For 11 crystals of space group R-3 that contain oxygen, we calculated the lattice parameter c, volume per atom and formation energy with PBE as implemented in ABINIT.

| crystal | c (Å) | volume per atom (Å³) | formation energy (eV/atom) |
|---|---|---|---|
| Li2TaSbO6 | 13.8259 | 10.786 | -2.139 |
| MgCdC2O6 | 15.8608 | 10.716 | -1.705 |
| MgSiO3 | 13.7152 | 9.042 | -2.678 |
| Y2AlGaO6 | 12.8905 | 10.830 | -2.939 |
| Li6MoO6 | 13.6298 | 9.921 | -2.002 |
| LiAsO3 | 14.5023 | 9.985 | -1.533 |
| ZnGeO3 | 14.0549 | 10.251 | -1.523 |
| K2SnH6O6 | 12.0674 | 11.014 | -1.328 |
| ZnSnO3 | 14.2663 | 11.867 | -1.450 |
| KSbO3 | 18.5836 | 16.122 | -1.557 |
| TaAg2SbO6 | 13.8250 | 12.343 | -1.399 |

No consistent trend connects the volume per atom with the lattice parameter c in this table. The 3 crystals that contain antimony have a mean lattice parameter c of 15.4115 Å, compared with 13.8734 Å for the others. Of all crystals listed, KSbO3 has the largest lattice parameter c (18.5836 Å), while K2SnH6O6 has the smallest lattice parameter c (12.0674 Å). Calculations such as these cannot show whether every crystal in the set can be made. Some are known only on paper.